Calculations with PET-OMat-S in UPET gave the volume per atom, shear modulus and elastic constant C12 shown here for 12 crystals that contain tellurium.

| crystal | structure | volume per atom (Å³) | shear modulus (GPa) | C12 (GPa) |
|---|---|---|---|---|
| SnPbTe2 | R-3m | 34.225 | 19.6 | 18.7 |
| CdPb4Te4Se | R3m | 32.916 | 9.6 | 38.0 |
| AlAgTe2 | I-42d | 31.466 | 16.2 | 36.4 |
| LaCeSb2Te2 | P4mm | 30.589 | 31.9 | 48.9 |
| TlMo6Te8 | R-3 | 26.193 | 22.5 | 26.0 |
| Mn4GeTe5 | R-3m | 24.850 | 25.0 | 23.9 |
| Co5CuTe8 | F-43m | 21.550 | 28.9 | 49.4 |
| NiCuTe2 | P-3m1 | 19.592 | 21.8 | 74.7 |
| Cu3TeSe | P4mm | 18.123 | 24.3 | 47.7 |
| Ni2TeSe | P-3m1 | 16.959 | 23.4 | 92.1 |
| Ba2FeTeO6 | Fm-3m | 14.243 | 33.3 | 104.5 |
| Li12MoTeN8 | P-4m2 | 10.147 | 68.5 | 39.9 |

Of all entries, Ba2FeTeO6 has the highest elastic constant C12, 104.5 GPa, and SnPbTe2 the lowest elastic constant C12, 18.7 GPa. The table shows a tendency for the volume per atom to be smaller in crystals whose elastic constant C12 is higher. An exception is NiCuTe2: its elastic constant C12 is higher than that of Li12MoTeN8 (74.7 GPa against 39.9 GPa), but its volume per atom is larger (19.592 Å³ against 10.147 Å³).